We calculated the change in volume per atom, gap between filled and empty levels and distance to the site's neighbours of 10 manganese-doped crystals with r2SCAN. The runs were done in the unnamed plane-wave code. The table below collects the results.

```
crystal    crystal structure                      defect  change in volume (%)  gap between filled and empty levels (eV)  mean distance to neighbours (Å)
CaF2                fluorite  Mn-doped, cell of 24 atoms                  -1.9                                       5.0                           2.2851
SnO2                    Pa-3  Mn-doped, cell of 48 atoms                  -1.5                                       1.8                           1.9531
ScVO4                 I4_1/a  Mn-doped, cell of 24 atoms                  -0.4                                       1.6                           1.7012
CdSiP2                 I-42d  Mn-doped, cell of 40 atoms                  -0.7                                       1.4                           2.4717
B                       R-3m  Mn-doped, cell of 48 atoms                   0.4                                       0.6                           2.0810
MgZn4CdO6                 Cm  Mn-doped, cell of 24 atoms                   0.9                                       0.2                           2.0568
SiGe4                  I-4m2  Mn-doped, cell of 30 atoms                   0.8                                       0.0                           2.4687
Al2Ru                   Fddd  Mn-doped, cell of 48 atoms                  -0.3                                       0.0                           2.6024
YGa2N3                  P3m1  Mn-doped, cell of 24 atoms                   0.3                                       0.0                           2.0187
SiC              zinc blende  Mn-doped, cell of 32 atoms                   0.8                                       0.0                           1.9642
```

In most cases, the crystals with a larger change in volume per atom have a smaller gap between filled and empty levels. Mn-doped MgZn4CdO6 and Mn-doped Al2Ru run against this trend. Mn-doped MgZn4CdO6 has the larger change in volume per atom (0.9 % against -0.3 %). Yet its gap between filled and empty levels is larger (0.2 eV against 0.0 eV).